### In-plane Young's modulus and mean nearest-neighbour distance of sheets that contain tungsten: calculated values

For 18 sheets that contain tungsten I computed the in-plane Young's modulus and mean nearest-neighbour distance with PET-OMAD-S in UPET. The table gives the results.

\begin{tabular}{lrr}
\hline
crystal & in-plane Young's modulus (N/m) & mean nearest-neighbour distance (Å) \\
\hline
WTe2 & 89.71 & 2.720 \\
WMoTe4 & 87.90 & 2.715 \\
HfWTe3S & 56.67 & 2.592 \\
NbWTe3S & 67.92 & 2.582 \\
TaWTe3S & 72.59 & 2.573 \\
WMoTe3S & 94.18 & 2.570 \\
WSe2 & 116.90 & 2.523 \\
WTeS & 116.94 & 2.516 \\
W2MoTe3S3 & 112.31 & 2.508 \\
WMo2Te3S3 & 108.88 & 2.505 \\
WSeS & 127.71 & 2.442 \\
TaWS4 & 101.54 & 2.420 \\
W2SeS3 & 130.05 & 2.417 \\
TaNbW2S8 & 97.61 & 2.417 \\
WS2 & 134.15 & 2.400 \\
W2MoS6 & 125.55 & 2.396 \\
WMoS4 & 122.51 & 2.393 \\
WO2 & 242.35 & 2.035 \\
\hline
\end{tabular}

In general, where the in-plane Young's modulus is higher, the mean nearest-neighbour distance tends to be smaller. Compared with TaNbW2S8, WTeS has a higher in-plane Young's modulus (116.94 N/m against 97.61 N/m) and still a mean nearest-neighbour distance that is larger (2.516 Å against 2.417 Å).

I also see the tendency broken for WTe2 against NbWTe3S. With 89.71 N/m, WTe2 has a higher in-plane Young's modulus than NbWTe3S (67.92 N/m), while its mean nearest-neighbour distance (2.720 Å) is larger than that of NbWTe3S (2.582 Å). The largest mean nearest-neighbour distance I found is that of WTe2 (2.720 Å). The smallest mean nearest-neighbour distance is that of WO2 (2.035 Å).